## Computed minimum direct gaps for a set of crystals that contain indium

This table contains calculated minimum direct gaps for 9 crystals that contain indium. Method: PBEsol. Code: Quantum ESPRESSO. The geometries were taken from a prior relaxation with r2SCAN. The mean atomic mass is not a calculated result. It follows from the chemical formula.

| crystal | structure | minimum direct gap (eV) | mean atomic mass (u) |
|---|---|---|---|
| ScGaIn2N4 | Cm | 1.5 | 50.04 |
| Al3InO6 | Pm | 2.0 | 29.18 |
| InI | Cmcm | 1.2 | 120.86 |
| InBr | Cmcm | 1.2 | 97.36 |
| Al2InN3 | Cmc2_1 | 2.2 | 35.13 |
| InCdS2Cl | P2/m | 0.7 | 65.36 |
| In2SiGeO7 | Cm | 2.5 | 40.21 |
| Al2InP3 | Pmm2 | 1.5 | 43.62 |
| AlInP2 | R3m | 1.3 | 50.94 |

No crystal in the table exceeds In2SiGeO7 in minimum direct gap (2.5 eV), and none falls below InCdS2Cl (0.7 eV). A larger minimum direct gap mostly goes with a lower mean atomic mass in these crystals. A deviation: In2SiGeO7 has minimum direct gap 2.5 eV and mean atomic mass 40.21 u, while Al3InO6 has minimum direct gap 2.0 eV and mean atomic mass 29.18 u. Although the minimum direct gap of In2SiGeO7 is larger, its mean atomic mass is higher.